Table: density and lattice parameter a for crystals of space group P422

For 15 crystals of space group P422 we calculated the density and lattice parameter a with PET-OMat-S in UPET, and the results are in the table below. The mean atomic mass in the table comes straight from the formula, not from the calculations.

```
crystal     mean atomic mass (u)  density (g/cm³)  a (Å)
HfTi2MoO8                  41.51             6.63  5.049
TaVTe8                    125.27             7.08  6.661
NbSbTe8                   123.55             6.07  6.620
Ta8NiPt3                  174.29            16.78  6.357
ZrWTe8                    129.59             7.09  6.632
TaVS8                      48.84             4.52  5.442
TaVSe8                     86.37             6.49  5.938
HfTi2GeO8                  39.57             6.49  4.999
Zn2Al8NiCu                 39.07             4.24  6.132
TaNbSe8                    90.56             6.58  6.019
Mn2In8CuAu                107.41             8.59  6.755
ZrMoTe8                   120.80             6.57  6.621
Ta8CoNi3                  140.22            14.93  6.193
NiPtRh2Pb8                176.43            12.65  6.911
ZrHfV2O8                   41.63             6.50  5.112
```

NiPtRh2Pb8 comes out with the largest lattice parameter a, at 6.911 Å, while HfTi2GeO8 has the smallest lattice parameter a, at 4.999 Å. On the whole, the mean atomic mass and the lattice parameter a go up together: a higher mean atomic mass tends to come with a larger lattice parameter a. The trend breaks for Ta8NiPt3 and Mn2In8CuAu. Ta8NiPt3 has a mean atomic mass of 174.29 u and Mn2In8CuAu one of 107.41 u, yet the lattice parameter a is 6.357 Å for Ta8NiPt3 and 6.755 Å for Mn2In8CuAu, so smaller for Ta8NiPt3. Crystals that contain hafnium (3 of them) have a mean lattice parameter a of 5.053 Å, compared with 6.357 Å for the others.